Crystals of space group Pm that contain oxygen: calculated maximum zone-centre phonon frequency without LO shift and mean nearest-neighbour distance

The table gives the maximum zone-centre phonon frequency without LO shift and mean nearest-neighbour distance of 9 crystals of space group Pm that contain oxygen, all of which I computed at the MACE-MPA-0 level using MACE.

| crystal | max. phonon at Γ, no LO shift (cm⁻¹) | mean nearest-neighbour distance (Å) |
|---|---|---|
| CdGeH2O4 | 2795 | 1.4150 |
| TaNb2PO10 | 1241 | 1.7744 |
| TaNb2AsO10 | 849 | 1.8651 |
| Si2SnPbO8 | 812 | 1.8907 |
| TaNb2SbO10 | 894 | 1.9181 |
| LuYAl2O6 | 641 | 1.9393 |
| Zn2CdCuO4 | 484 | 2.0134 |
| Zn2CdCoO4 | 500 | 2.0171 |
| Ti2SnPb3O9 | 814 | 2.0261 |

In general, the maximum zone-centre phonon frequency without LO shift is lower where the mean nearest-neighbour distance is larger, although the trend is not strict. Compare Ti2SnPb3O9 and LuYAl2O6. The mean nearest-neighbour distance of Ti2SnPb3O9 is larger (2.0261 Å against 1.9393 Å), but its maximum zone-centre phonon frequency without LO shift is higher (814 cm⁻¹ against 641 cm⁻¹), contrary to the tendency. In terms of maximum zone-centre phonon frequency without LO shift, CdGeH2O4 (2795 cm⁻¹) and Zn2CdCuO4 (484 cm⁻¹) mark the two ends of the set. The series TaNb2PO10 1241 cm⁻¹, TaNb2AsO10 849 cm⁻¹, TaNb2SbO10 894 cm⁻¹ shows a maximum zone-centre phonon frequency without LO shift that changes direction along the group.